# Point defects in crystals that contain hafnium: calculated defect formation energy, outward shift of the neighbours and maximum shift of a host atom

The table below gives defect formation energy, outward shift of the neighbours and maximum shift of a host atom for 10 point defects in crystals that contain hafnium. All values were obtained from PET-MAD-S 1.6 calculations carried out in UPET 0.3.1.

| crystal | crystal structure | defect | defect formation energy (eV) | mean outward shift of neighbours (Å) | max. shift of a host atom (Å) |
|---|---|---|---|---|---|
| ZrHfTi2Si8 | Amm2 | Si vacancy (site 4 of 6), cell of 35 atoms | 1.607 | 0.0 | 0.123 |
| Zr3HfC4 | Pm-3m | Zr-on-Hf antisite, cell of 32 atoms | 0.138 | 0.0 | 0.011 |
| Hf3Ti2N5 | R-3m | Hf vacancy (site 2 of 2), cell of 39 atoms | 2.653 | 0.1 | 0.110 |
| HfTiSi4 | F222 | Si vacancy (next to 3 Hf, 9 Si and 2 Ti), cell of 35 atoms | 1.904 | 0.0 | 0.077 |
| Hf3Se2S4 | – | Se vacancy (site 2 of 2), sheet, cell of 26 atoms | 2.950 | 0.3 | 0.325 |
| Hf3NbN4 | Pm-3m | Hf-on-Nb antisite, cell of 32 atoms | -1.807 | 0.0 | 0.043 |
| HfTaC2 | R-3m | Hf vacancy, cell of 27 atoms | 6.211 | 0.1 | 0.105 |
| ZrHfTiN3 | I4mm | N vacancy (next to 4 Hf, 1 Ti and 1 Zr), cell of 29 atoms | 3.384 | 0.0 | 0.035 |
| Hf2TiN3 | C2/m | Hf vacancy (site 1 of 2), cell of 35 atoms | 1.591 | 0.1 | 0.118 |
| Zr2HfCN2 | P3m1 | Zr vacancy (next to 6 N), cell of 23 atoms | 3.307 | 0.1 | 0.106 |

The largest maximum shift of a host atom in the table belongs to the Se vacancy in Hf3Se2S4 (0.325 Å), and the smallest to the Zr-on-Hf antisite in Zr3HfC4 (0.011 Å). Crystals with a larger outward shift of the neighbours tend to have a larger maximum shift of a host atom as well, although the trend is not strict. An example that departs from the trend is the Hf vacancy in HfTaC2. Its outward shift of the neighbours of 0.1 Å lies above the 0.0 Å of the Si vacancy in ZrHfTi2Si8, yet its maximum shift of a host atom is smaller: 0.105 Å against 0.123 Å. All defects considered here are neutral. Their energies refer to atoms exchanged with the pure elements.